The table lists the maximum shift of a host atom, defect formation energy and outward shift of the neighbours of 17 point defects in crystals that contain molybdenum. All values were calculated with MACE-MPA-0 in MACE.

<table>
<tr><th>crystal</th><th>crystal structure</th><th>defect</th><th>max. shift of a host atom (Å)</th><th>defect formation energy (eV)</th><th>mean outward shift of neighbours (Å)</th></tr>
<tr><td>Cs2MoCl6</td><td>Fm-3m</td><td>Mo vacancy, cell of 35 atoms</td><td>0.67</td><td>6.6</td><td>0.665</td></tr>
<tr><td>MoP</td><td>WC type</td><td>Mo-on-P antisite, +2.4% biaxial strain in the (0001) plane, cell of 36 atoms</td><td>0.17</td><td>4.8</td><td>0.107</td></tr>
<tr><td>NbWMo2</td><td>Cmm2</td><td>Mo vacancy (8-fold site), cell of 35 atoms</td><td>0.04</td><td>3.4</td><td>−0.013</td></tr>
<tr><td>Ti2Al12WMo</td><td>I4/mmm</td><td>Al-on-Ti antisite, cell of 32 atoms</td><td>0.05</td><td>2.7</td><td>0.027</td></tr>
<tr><td>Ti4MoN5</td><td>C2/m</td><td>Ti vacancy (site 2 of 2), cell of 29 atoms</td><td>0.09</td><td>3.3</td><td>0.052</td></tr>
<tr><td>Ti2NiMo</td><td>Heusler</td><td>Ti-on-Ni antisite, cell of 32 atoms</td><td>0.04</td><td>1.1</td><td>0.041</td></tr>
<tr><td>WMoN2</td><td>P-6m2</td><td>W vacancy, cell of 35 atoms</td><td>0.08</td><td>0.1</td><td>0.028</td></tr>
<tr><td>MoSiC2</td><td>P-4m2</td><td>Si vacancy, cell of 31 atoms</td><td>0.36</td><td>2.9</td><td>0.352</td></tr>
<tr><td>NbMoCN</td><td>P3m1</td><td>C vacancy, cell of 35 atoms</td><td>0.27</td><td>−0.1</td><td>0.133</td></tr>
<tr><td>ScTaMo4</td><td>F-43m</td><td>Mo-on-Sc antisite, cell of 24 atoms</td><td>0.04</td><td>1.5</td><td>−0.027</td></tr>
<tr><td>NbAl10Mo</td><td>R-3</td><td>Al-on-Mo antisite, cell of 48 atoms</td><td>0.09</td><td>2.3</td><td>0.057</td></tr>
<tr><td>WMoSi4</td><td>P4/mmm</td><td>Mo vacancy, cell of 23 atoms</td><td>0.03</td><td>3.6</td><td>−0.032</td></tr>
<tr><td>CuAg2Mo2</td><td>I4mm</td><td>Ag-on-Cu antisite, cell of 25 atoms</td><td>0.08</td><td>0.5</td><td>0.059</td></tr>
<tr><td>MoSi4C5</td><td>P3m1</td><td>C vacancy (site 4 of 5), cell of 39 atoms</td><td>0.64</td><td>2.4</td><td>0.134</td></tr>
<tr><td>W2MoN3</td><td>P-6m2</td><td>W vacancy, +2% biaxial strain in the (0001) plane, cell of 23 atoms</td><td>0.13</td><td>−0.4</td><td>0.017</td></tr>
<tr><td>AlW3Mo2N6</td><td>Cm</td><td>N vacancy (next to 1 Al, 1 Mo and 4 W), cell of 35 atoms</td><td>0.10</td><td>1.4</td><td>−0.038</td></tr>
<tr><td>TiNb2MoN4</td><td>Pmm2</td><td>Nb vacancy (site 2 of 2), cell of 31 atoms</td><td>0.12</td><td>1.2</td><td>0.024</td></tr>
</table>

Sorting by maximum shift of a host atom roughly sorts by outward shift of the neighbours in the same direction. The match is not exact. Compare the N vacancy in AlW3Mo2N6 with the Ti-on-Ni antisite in Ti2NiMo. The maximum shift of a host atom of the N vacancy in AlW3Mo2N6 is larger, at 0.10 Å versus 0.04 Å. Its outward shift of the neighbours, at −0.038 Å versus 0.041 Å, is smaller all the same. The outward shift of the neighbours ranges from −0.038 Å for the N vacancy in AlW3Mo2N6 to 0.665 Å for the Mo vacancy in Cs2MoCl6. Only neutral defects are considered. Their energies assume exchange of atoms with the pure elements.